The following table gives calculated band gap, volume per atom and lattice parameter c for 6 crystals of space group I-4. The calculations used r2SCAN0 and were carried out with the unnamed code. Not every crystal listed here has necessarily been made, and calculations of this kind cannot establish whether it can be. Some are known only on paper.

| crystal | band gap (eV) | volume per atom (Å³) | c (Å) |
|---|---|---|---|
| ZnCuAgSnS4 | 2.18 | 21.32 | 11.3628 |
| TiZnCuAgS4 | 2.60 | 20.34 | 10.9730 |
| ZnCuAgGeS4 | 2.62 | 19.97 | 11.2229 |
| ZnCuAgSiS4 | 3.42 | 19.37 | 11.1354 |
| LaYV2O8 | 5.65 | 12.43 | 11.5348 |
| SrCaTiPtO6 | 3.67 | 11.50 | 7.8199 |

ZnCuAgSnS4 shows the largest volume per atom in the set, 21.32 Å³, while SrCaTiPtO6 shows the smallest, 11.50 Å³. Across the table, the volume per atom mostly falls as the band gap rises, though not in every case. The tendency does not hold for LaYV2O8 and SrCaTiPtO6. Although the band gap of LaYV2O8 is larger (5.65 eV compared with 3.67 eV), its volume per atom, 12.43 Å³, is larger than that of SrCaTiPtO6, 11.50 Å³.